Each row is one of 12 point defects in crystals that contain indium, and the columns give the change in volume per atom and distance to the site's neighbours. The numbers are calculated, using PET-OMat-S as implemented in UPET 0.3.1.

```
crystal,crystal structure,defect,change in volume (%),mean distance to neighbours (Å)
La3In8Pb,Pmmm,12.5% Cd,-0.411,3.38
CaIn2,P6_3/mmc,25% Ag,-4.361,3.21
InRh,CsCl type,12.5% Ni,-0.750,2.78
Ga2In4As4PN,C222,25% S,-0.004,2.58
CuInS2,P6_3/mmc,"Zn-doped, cell of 32 atoms",-1.484,2.57
In5SbP4,I-4m2,10% Mg,-0.692,2.56
Al2GaInP4,P-42m,"Sn-doped, cell of 32 atoms",-0.065,2.53
InCuSe2,I-42d,"Ti-doped, cell of 32 atoms",-1.115,2.48
Al3In2CuO8,Cm,"Hg-doped, cell of 28 atoms",0.597,2.37
Y2Sc5InN8,Cmmm,16.7% Zr,-0.952,2.24
Ti3InC,Pm-3m,8.33% Ta,0.544,2.18
ScGa2InO6,R3,"Al-doped, cell of 40 atoms",-0.826,1.97
```

The distance to the site's neighbours is largest for La3In8Pb with 12.5% Cd (3.38 Å) and smallest for Al-doped ScGa2InO6 (1.97 Å). Sorting by change in volume per atom tells you little about the distance to the site's neighbours. The two don't follow each other in any obvious way in this set.